Calculated gap between filled and empty levels and maximum atomic spin moment for point defects in crystals that contain oxygen

Using CP2K 2026.2 with PBE, the gap between filled and empty levels and maximum atomic spin moment were calculated for 10 point defects in crystals that contain oxygen. The table shows the results. The crystal structures were relaxed beforehand with PBEsol, a different method from the one used for these values.

<table>
<tr><th>crystal</th><th>crystal structure</th><th>defect</th><th>gap between filled and empty levels (eV)</th><th>max. spin moment of an atom (μB)</th></tr>
<tr><td>AlCuMo2O8</td><td>P2</td><td>O vacancy (site 2 of 4), cell of 23 atoms</td><td>0.00</td><td>0.00</td></tr>
<tr><td>SrTiO3</td><td>cubic perovskite</td><td>Sr vacancy, cell of 34 atoms</td><td>0.00</td><td>0.13</td></tr>
<tr><td>Cu2O</td><td>Pn-3m</td><td>H interstitial, cell of 25 atoms</td><td>0.00</td><td>0.15</td></tr>
<tr><td>ZrHfO4</td><td>P-4m2</td><td>12.5% Bi</td><td>0.23</td><td>0.21</td></tr>
<tr><td>HfTiO4</td><td>P2_12_12</td><td>12.5% F</td><td>0.00</td><td>0.58</td></tr>
<tr><td>AlH6ClO4</td><td>C2/c</td><td>Cu interstitial, cell of 49 atoms</td><td>0.24</td><td>0.74</td></tr>
<tr><td>MgO</td><td>rock salt</td><td>As-doped, cell of 32 atoms</td><td>0.00</td><td>0.78</td></tr>
<tr><td>MgTiO3</td><td>R-3</td><td>16.7% N</td><td>0.78</td><td>0.87</td></tr>
<tr><td>YScSi2O7</td><td>C2</td><td>4.76% N</td><td>1.48</td><td>0.90</td></tr>
<tr><td>AlGaO3</td><td>Cm</td><td>16.7% N</td><td>0.28</td><td>0.93</td></tr>
</table>

A larger maximum atomic spin moment mostly goes with a larger gap between filled and empty levels in this table. As-doped MgO goes against this tendency. Its maximum atomic spin moment is larger than that of ZrHfO4 with 12.5% Bi (0.78 μB against 0.21 μB), yet its gap between filled and empty levels, 0.00 eV, is smaller than the 0.23 eV of ZrHfO4 with 12.5% Bi.